This table gives band gap and effective electron mass for 6 crystals that contain phosphorus. Calculations done in VASP at the PBEsol level.

| crystal | structure | band gap (eV) | electron mass (mₑ) |
|---|---|---|---|
| Zn4Sn4SbP7 | P1 | 0.316 | 0.053 |
| AlGa5As4P2 | R3 | 0.820 | 0.105 |
| Al3GaB2P6 | P31m | 0.822 | 0.360 |
| AlGa3InBP6 | P1 | 1.081 | 0.361 |
| Na3MnPCO7 | P2_1/m | 1.991 | 0.533 |
| BaPSe3 | P2_1/c | 2.043 | 0.868 |

BaPSe3 has the largest effective electron mass in the table, 0.868 mₑ. Zn4Sn4SbP7 has the smallest, 0.053 mₑ. Sorted by band gap, the crystals stand in the same order as sorted by effective electron mass. No exceptions.